**Crystals of space group Ibam that contain carbon: formation energy and lattice parameter a**

Below are the formation energy and lattice parameter a for 11 crystals of space group Ibam that contain carbon, calculated with PBE as implemented in VASP 6.6.1. Unlike the other columns, the mean atomic mass is simply worked out from the formula.

| crystal | formation energy (eV/atom) | a (Å) | mean atomic mass (u) |
|---|---|---|---|
| Tb2FeC4 | −0.288 | 7.47 | 60 |
| La2CrC4 | −0.102 | 7.82 | 54 |
| Pr2NiC4 | −0.135 | 7.51 | 56 |
| Sm2NiC4 | −0.200 | 7.47 | 58 |
| Ho2FeC4 | −0.309 | 7.45 | 62 |
| Y2MnB2C2 | −0.096 | 7.90 | 40 |
| Tm2FeC4 | −0.323 | 7.44 | 63 |
| Cr4PtPC2 | 0.164 | 5.27 | 57 |
| Sc2VC4 | −0.253 | 7.73 | 27 |
| Lu2FeC4 | −0.327 | 7.42 | 65 |
| Dy2CoC4 | −0.284 | 7.43 | 62 |

On the whole, a larger lattice parameter a goes along with a lower mean atomic mass in this set. The trend breaks for Ho2FeC4 relative to Cr4PtPC2, where a larger lattice parameter a (7.45 Å rather than 5.27 Å) comes with a mean atomic mass that is higher, namely 62 u rather than 57 u. La2CrC4 and Sc2VC4 have nearly the same lattice parameter a (7.82 Å and 7.73 Å), yet their mean atomic mass differs clearly, at 54 u and 27 u. Of all the entries, Y2MnB2C2 shows the largest lattice parameter a (7.90 Å) and Cr4PtPC2 the smallest (5.27 Å).